The table below lists the linear thermal expansion coefficient at 300 K and elastic constant C44 of 11 crystals with the Heusler structure. All values were calculated with PBEsol in VASP.

\begin{tabular}{lrr}
\hline
crystal & linear thermal expansion at 300 K (×10⁻⁶/K) & C44 (GPa) \\
\hline
AlRu2W & 8 & 128 \\
TiFe2Sn & 8 & 118 \\
LiCu2Ge & 21 & 90 \\
MgNi2Sn & 15 & 89 \\
VInFe2 & 10 & 88 \\
MgZnCu2 & 21 & 79 \\
ScAlCu2 & 14 & 72 \\
LiGa2Pd & 19 & 71 \\
MgInAg2 & 23 & 57 \\
MgScAg2 & 16 & 49 \\
LiAg2Sn & 23 & 47 \\
\hline
\end{tabular}

Comparing any two crystals in the table, the one with the larger linear thermal expansion coefficient at 300 K will usually have the lower elastic constant C44. This is a general pattern rather than a rule without exceptions. We can see an exception when we compare LiCu2Ge with ScAlCu2. LiCu2Ge has the larger linear thermal expansion coefficient at 300 K (21 ×10⁻⁶/K against 14 ×10⁻⁶/K), and yet its elastic constant C44 of 90 GPa is higher than the 72 GPa of ScAlCu2. If we pick out the 3 crystals that contain lithium, their mean linear thermal expansion coefficient at 300 K comes to 21 ×10⁻⁶/K. The others have a mean linear thermal expansion coefficient at 300 K of 14 ×10⁻⁶/K.